Collected below are 14 films that contain boron and their work function, density of states near the Fermi level and surface energy, each value the result of a PBEsol calculation in Quantum ESPRESSO.

| crystal | crystal structure | film | work function (eV) | DOS within 0.2 eV of the Fermi level (states/eV per atom) | surface energy (J/m²) |
|---|---|---|---|---|---|
| CrB4(010) | Pnnm | 8.2 Å | 5.9 | 0.32 | 4.49 |
| CoReB(100) | Pnma | 8.3 Å | 5.4 | 0.84 | 3.84 |
| MoB2(11-20) | P6/mmm | 7.5 Å | 5.3 | 0.65 | 2.61 |
| NiB(001) | Cmcm | 7.4 Å | 5.3 | 0.33 | 2.84 |
| LaB6(110) | Pm-3m | 5.8 Å | 5.0 | 0.46 | 3.06 |
| TiB2(11-20) | P6/mmm | 10.6 Å | 4.8 | 0.45 | 4.46 |
| FeCoB(110) | Fmmm | 5.3 Å | 4.5 | 0.87 | 3.03 |
| Cr2AlB2(100) | Cmmm | 5.8 Å | 4.3 | 0.52 | 3.65 |
| YNi2B2C(100) | I4/mmm | 7.0 Å | 4.2 | 0.49 | 2.45 |
| TiB(001) | Pnma | 4.5 Å | 3.9 | 1.01 | 3.33 |
| Mg2MnB6(001) | C2/m | 12.3 Å | 3.7 | 0.33 | 1.96 |
| LaBC(100) | I4mm | 6.0 Å | 3.5 | 0.57 | 1.30 |
| Ti2BC(100) | P2_1/m | 8.7 Å | 3.2 | 0.35 | 1.87 |
| YB2(11-20) | P6/mmm | 9.8 Å | 3.0 | 0.48 | 2.31 |

Looking at work function alone, CrB4(010) leads with 5.9 eV, and YB2(11-20) trails with 3.0 eV. By and large, the larger the work function, the higher the surface energy. The tendency has exceptions, among them MoB2(11-20) and Cr2AlB2(100). Although the work function of MoB2(11-20) is larger, at 5.3 eV against 4.3 eV, its surface energy is lower: 2.61 J/m² against 3.65 J/m².